## Work function and density of states near the Fermi level of sheets that contain tungsten

The table below holds the work function and density of states near the Fermi level for 8 sheets that contain tungsten. All values are computed with rev-vdW-DF2 in CP2K.

| crystal | form | work function (eV) | DOS within 0.2 eV of the Fermi level (states/eV per atom) |
|---|---|---|---|
| TaWS4 | 3 layers | 5.9 | 0.392 |
| NbWTe4 | single layer | 5.1 | 0.703 |
| NbWTe3S | single layer | 5.1 | 0.802 |
| Ti2W2Te7S | single layer | 4.9 | 0.657 |
| W2Sn2Te7S | single layer | 4.8 | 0.425 |
| WMoTe4 | single layer | 4.6 | 0.160 |
| ReWTe3S | single layer | 4.5 | 0.323 |
| WAsBr | single layer | 4.5 | 0.259 |

The density of states near the Fermi level ranges from 0.160 states/eV per atom for WMoTe4 up to 0.802 states/eV per atom for NbWTe3S. Crystals with a higher density of states near the Fermi level mostly have a larger work function as well. Ti2W2Te7S has a higher density of states near the Fermi level than TaWS4 (0.657 states/eV per atom against 0.392 states/eV per atom), yet its work function is smaller (4.9 eV against 5.9 eV).